Calculated lattice parameter a and density of crystals of space group P6_3mc that contain carbon

This table gives calculated lattice parameter a and density for 15 crystals of space group P6_3mc that contain carbon. The method is LDA, and the calculations were done in VASP.

| crystal | a (Å) | density (g/cm³) |
|---|---|---|
| SiC | 3.07 | 3.259 |
| TiC | 3.50 | 4.420 |
| ZrTiC2 | 3.60 | 4.933 |
| NbSiC2 | 3.17 | 5.029 |
| MoSiC2 | 3.08 | 5.420 |
| TiNbC2 | 3.59 | 5.631 |
| VSbC2 | 3.30 | 6.065 |
| NbCrAlC | 2.96 | 6.173 |
| CrAlMoC | 2.90 | 6.602 |
| NbBiC2 | 3.43 | 7.369 |
| TaSiC2 | 3.18 | 8.062 |
| TiTaAlC | 3.03 | 8.185 |
| ZrTaAlC | 3.15 | 8.526 |
| TaAlMoC | 3.03 | 9.778 |
| WC | 3.55 | 13.867 |

The lattice parameter a and the density show no clear relation in this table. The mean lattice parameter a is 3.01 Å for the 5 crystals that contain aluminium and 3.35 Å for all others. ZrTiC2 has the largest lattice parameter a in the table, 3.60 Å. The smallest lattice parameter a belongs to CrAlMoC, at 2.90 Å.

Calculations of this kind do not show whether all of these crystals can be made. Some of them exist only on paper.